### Films with (100) faces that contain oxygen and their calculated mean nearest-neighbour distance, band gap and electron affinity

For 10 films with (100) faces that contain oxygen, the mean nearest-neighbour distance, band gap and electron affinity given here were obtained from PBE calculations carried out with CP2K 2026.2.

| crystal | crystal structure | film | mean nearest-neighbour distance (Å) | band gap (eV) | electron affinity (eV) |
|---|---|---|---|---|---|
| NbNO(100) | I4_1md | 5.9 Å | 1.945 | 1.223 | 5.1 |
| TiO2(100) | P4_2/mnm | 7.0 Å | 1.881 | 2.011 | 5.7 |
| TiSiO4(100) | Pmn2_1 | 8.5 Å | 1.740 | 2.113 | 4.2 |
| LaTi2TaO8(100) | I-4m2 | 10.6 Å | 1.873 | 2.710 | 3.9 |
| GeO2(100) | P4_12_12 | 9.9 Å | 1.772 | 2.914 | 5.4 |
| ScGaO3(100) | C2/m | 19.0 Å | 1.912 | 3.345 | 3.2 |
| ZrO2(100) | – | 8 Å, O at the surface | 2.022 | 3.660 | 3.8 |
| HfTiO4(100) | C2 | 4.9 Å | 1.859 | 3.759 | 4.3 |
| HfO2(100) | I4_1/amd | 6.0 Å | 1.974 | 4.072 | 2.5 |
| SiO2(100) | P4_12_12 | 7.5 Å | 1.628 | 6.172 | 2.0 |

In general, a larger band gap goes along with a smaller electron affinity in this set. GeO2(100) and TiSiO4(100) go against this: GeO2(100) has the larger band gap of the two (2.914 eV against 2.113 eV), yet its electron affinity is larger (5.4 eV against 4.2 eV).